# On the band gap, ionisation energy and electron affinity of films with (110) faces

Calculations with PBEsol in GPAW 26.7.0 yield the band gap, ionisation energy and electron affinity of 9 films with (110) faces, which the table collects. The geometries come from an earlier relaxation with PBE.

| crystal | crystal structure | film | band gap (eV) | ionisation energy (eV) | electron affinity (eV) |
|---|---|---|---|---|---|
| LiCdAs(110) | half-Heusler | 8.9 Å | 0.52 | 4.26 | 3.731 |
| MgSe(110) | rock salt | 9.7 Å | 0.59 | 4.91 | 4.324 |
| MgO(110) | rock salt | 12.0 Å | 2.10 | 4.70 | 2.602 |
| Si(110) | Ia-3 | 9.4 Å, H-capped | 0.48 | 4.49 | 4.010 |
| Pb3SeS2(110) | I4/mmm | 6.1 Å | 1.37 | 4.51 | 3.145 |
| YScInN3(110) | I4mm | 4.7 Å | 0.49 | 3.69 | 3.206 |
| BaO(110) | rock salt | 11.9 Å | 1.68 | 2.75 | 1.073 |
| InAs(110) | zinc blende | 6.6 Å | 0.49 | 4.96 | 4.467 |
| BN(110) | zinc blende | 6.4 Å | 2.13 | 6.58 | 4.451 |

As a tendency, the electron affinity is larger in those crystals whose ionisation energy is higher. The tendency does not hold for MgO(110) and LiCdAs(110). Although MgO(110) has a higher ionisation energy (4.70 eV, compared with 4.26 eV), its electron affinity is smaller: 2.602 eV against 3.731 eV. No crystal here exceeds BN(110) in ionisation energy, and none falls below BaO(110).